### Calculated electron affinity, ionisation energy and minimum direct gap for sheets that contain sulfur

This memo covers 14 sheets that contain sulfur. For each, electron affinity, ionisation energy and minimum direct gap were calculated with HSE06@PBE, using GPAW. Geometry relaxation was done with a different method, rev-vdW-DF2, before these calculations.

| crystal | form | electron affinity (eV) | ionisation energy (eV) | minimum direct gap (eV) |
|---|---|---|---|---|
| SnSO4 | 2 layers | 3.8 | 8.8 | 5.039 |
| Pb3SO6 | single layer | 3.0 | 6.8 | 3.846 |
| CdSnP2S6 | single layer | 3.4 | 6.1 | 2.861 |
| GePbS3 | 2 layers | 3.7 | 6.4 | 2.718 |
| GaSBr | single layer | 4.7 | 7.0 | 2.392 |
| ZrSeS | single layer | 4.7 | 6.3 | 2.365 |
| WS2 | 4 layers | 3.7 | 5.4 | 2.344 |
| MoS2 | 4 layers | 4.0 | 5.5 | 2.334 |
| GeS | 4 layers | 3.3 | 5.2 | 1.960 |
| Ge4Se3S | single layer | 3.1 | 4.8 | 1.833 |
| PtS2 | 3 layers | 4.8 | 5.9 | 1.731 |
| Ge6Sn2Se5S3 | single layer | 3.4 | 4.9 | 1.691 |
| PtSnSe2S2 | 2 layers | 4.6 | 6.0 | 1.530 |
| Ge2Sb2S5 | 2 layers | 4.8 | 5.6 | 0.768 |

The ionisation energy ranges from 4.8 eV for Ge4Se3S to 8.8 eV for SnSO4. In most cases, a larger minimum direct gap goes with a higher ionisation energy. Compare WS2 and PtSnSe2S2. Minimum direct gap: 2.344 eV and 1.530 eV. Ionisation energy: 5.4 eV and 6.0 eV. So WS2 has the larger minimum direct gap but the lower ionisation energy. The same kind of exception occurs for Ge4Se3S and Ge2Sb2S5. Ge4Se3S has the larger minimum direct gap, 1.833 eV compared with 0.768 eV. Its ionisation energy, however, is lower, 4.8 eV compared with 5.6 eV.